Crystals of space group P-6m2: band gaps

For 10 crystals of space group P-6m2, band gaps were calculated with PBE using ABINIT 10.8.3. The results are given below. The geometries are those obtained from an earlier relaxation with rev-vdW-DF2. The mean atomic mass is not a calculated result. It follows directly from the chemical formula.

\begin{tabular}{lrr}
\hline
crystal & band gap (eV) & mean atomic mass (u) \\
\hline
BAs & 0.516 & 43 \\
TaMoTe4 & 0.000 & 131 \\
ZnCdSeS & 0.450 & 72 \\
ZnGeSeS & 0.547 & 62 \\
ZnPbSeS & 0.836 & 96 \\
WMoSe2S2 & 0.929 & 84 \\
CrWSe4 & 0.353 & 92 \\
ZnSnSeS & 0.938 & 74 \\
TaMoS4 & 0.000 & 68 \\
ReMoS4 & 0.000 & 68 \\
\hline
\end{tabular}

Along ZnGeSeS 0.547 eV, ZnSnSeS 0.938 eV, ZnPbSeS 0.836 eV, where only one element changes within one group, the band gap rises at some steps and falls at others. From these data, no systematic connection between band gap and mean atomic mass can be stated. Mean band gap: 0.675 eV for the 6 crystals that contain selenium, 0.129 eV for the remaining crystals.

Whether each of these crystals can actually be made is not determined by such calculations. Some are known only on paper.